# Crystals of space group Pm: lattice parameter b and shear modulus

Table contents: lattice parameter b and shear modulus of 9 crystals of space group Pm, from PBE+D3(BJ) calculations performed with GPAW.

```
crystal,b (Å),shear modulus (GPa)
Ga2In2TeSe3,3.957,16.50
ScNbP2I2,3.785,14.02
HfPtSe2S2,3.654,25.01
ZrHf3Se2S6,3.641,27.79
GeSnSe2S2,3.630,22.45
ZrTiS6,3.493,27.06
MoTeSe,3.356,35.10
Mo4TeSe7,3.301,41.05
TaReS4,3.182,45.15
```

The data show a general trend of shear modulus falling with increasing lattice parameter b. Compared with ScNbP2I2, Ga2In2TeSe3 has a larger lattice parameter b (3.957 Å against 3.785 Å), while its shear modulus is higher (16.50 GPa against 14.02 GPa). The highest shear modulus is found for TaReS4, the lowest shear modulus for ScNbP2I2.